Band gap and effective electron mass in crystals of space group R3 that contain oxygen, calculated values

RPBE calculations in GPAW 26.7.0 supply the band gap and effective electron mass for the 12 crystals of space group R3 that contain oxygen of this table. The crystal structures were relaxed with PBE beforehand.

```json
[
  {"crystal": "YAl2InO6", "band gap (eV)": 3.3, "electron mass (mₑ)": 0.378},
  {"crystal": "Mg2SiSnO6", "band gap (eV)": 3.5, "electron mass (mₑ)": 0.378},
  {"crystal": "Mg2SiGeO6", "band gap (eV)": 4.5, "electron mass (mₑ)": 0.407},
  {"crystal": "MgTeO", "band gap (eV)": 0.4, "electron mass (mₑ)": 0.513},
  {"crystal": "Mg2HfSiO6", "band gap (eV)": 5.0, "electron mass (mₑ)": 0.577},
  {"crystal": "ScAl2BiO6", "band gap (eV)": 3.0, "electron mass (mₑ)": 0.646},
  {"crystal": "Na2TaNbO6", "band gap (eV)": 2.7, "electron mass (mₑ)": 0.738},
  {"crystal": "MgSeO", "band gap (eV)": 1.5, "electron mass (mₑ)": 0.890},
  {"crystal": "Mg2ZrSiO6", "band gap (eV)": 4.7, "electron mass (mₑ)": 1.096},
  {"crystal": "LuAlBi2O6", "band gap (eV)": 3.0, "electron mass (mₑ)": 1.139},
  {"crystal": "NaLiTaNbO6", "band gap (eV)": 3.2, "electron mass (mₑ)": 1.427},
  {"crystal": "Mg2TiSiO6", "band gap (eV)": 3.4, "electron mass (mₑ)": 2.240}
]
```

The band gap and the effective electron mass vary here without a clear connection. In the series Mg2TiSiO6 3.4 eV, Mg2ZrSiO6 4.7 eV, Mg2HfSiO6 5.0 eV, one element moves down its group and the band gap rises at each step. The 5 crystals that contain silicon have a mean band gap of 4.2 eV. The others average 2.4 eV. The band gap ranges from 0.4 eV for MgTeO to 5.0 eV for Mg2HfSiO6.